### Density of states near the Fermi level and work function for a set of films with (110) faces

The table covers 13 films with (110) faces. Each row gives density of states near the Fermi level and work function as calculated with LDA, using Quantum ESPRESSO. Before these calculations, PBEsol serves to relax the crystal structures.

| crystal | crystal structure | film | DOS within 0.2 eV of the Fermi level (states/eV per atom) | work function (eV) |
|---|---|---|---|---|
| BeNi(110) | CsCl type | 11.0 Å | 0.405 | 5.4 |
| CoSi2(110) | – | 8 Å, Si at the surface | 0.654 | 5.2 |
| NiPtSi2(110) | – | 9 Å, Ni at the surface | 0.213 | 5.1 |
| Al2NiRu(110) | P4/mmm | 6.3 Å | 0.485 | 5.1 |
| Al2CoRu(110) | Heusler | 8.2 Å | 0.907 | 5.0 |
| TaNb(110) | CsCl type | 13.9 Å | 1.306 | 4.9 |
| ZrRu(110) | CsCl type | 9.1 Å | 0.776 | 4.5 |
| TiMoN(110) | I4_1md | 5.9 Å | 0.964 | 3.8 |
| ScN(110) | rock salt | 11.1 Å | 0.076 | 3.5 |
| HfAl(110) | – | 12 Å, Hf at the surface | 0.937 | 3.5 |
| TiN(110) | rock salt | 7.4 Å | 0.509 | 3.5 |
| ZrSi2(110) | Cmcm | 14.3 Å | 0.352 | 3.4 |
| ZrN(110) | rock salt | 11.3 Å | 0.405 | 3.1 |

The density of states near the Fermi level is highest for TaNb(110), at 1.306 states/eV per atom, and lowest for ScN(110), at 0.076 states/eV per atom. Between the work function and the density of states near the Fermi level, this table shows no clear relation. The crystals that contain nickel (3 of them) have a mean density of states near the Fermi level of 0.368 states/eV per atom, the others one of 0.689 states/eV per atom.